**Lattice parameter b and lattice parameter a computed for crystals of space group Pmn2_1 that contain hydrogen**

The table lists the lattice parameter b and lattice parameter a of 8 crystals of space group Pmn2_1 that contain hydrogen, calculated with PBEsol in VASP. The column for mean atomic mass comes from the formula, not from the calculations.

```
crystal  b (Å)  mean atomic mass (u)  a (Å)
BaCaH4   6.347                 30.24   3.86
CaPbH4   5.791                 41.88   3.62
YHO2     4.782                 30.48   3.47
LuHO2    4.722                 51.99   3.38
ScHO2    4.558                 19.49   3.18
GaHO2    4.304                 25.68   2.97
MnHO2    4.383                 21.99   2.90
FeHO2    4.203                 22.21   2.78
```

Of all entries, BaCaH4 has the largest lattice parameter b (6.347 Å) and FeHO2 the smallest lattice parameter b (4.203 Å). Compared pair by pair, the crystal whose lattice parameter b is larger usually has the larger lattice parameter a too. MnHO2 and GaHO2 run counter to this tendency. The lattice parameter b of MnHO2 (4.383 Å) exceeds that of GaHO2 (4.304 Å), whereas the lattice parameter a of MnHO2 (2.90 Å) is smaller than that of GaHO2 (2.97 Å).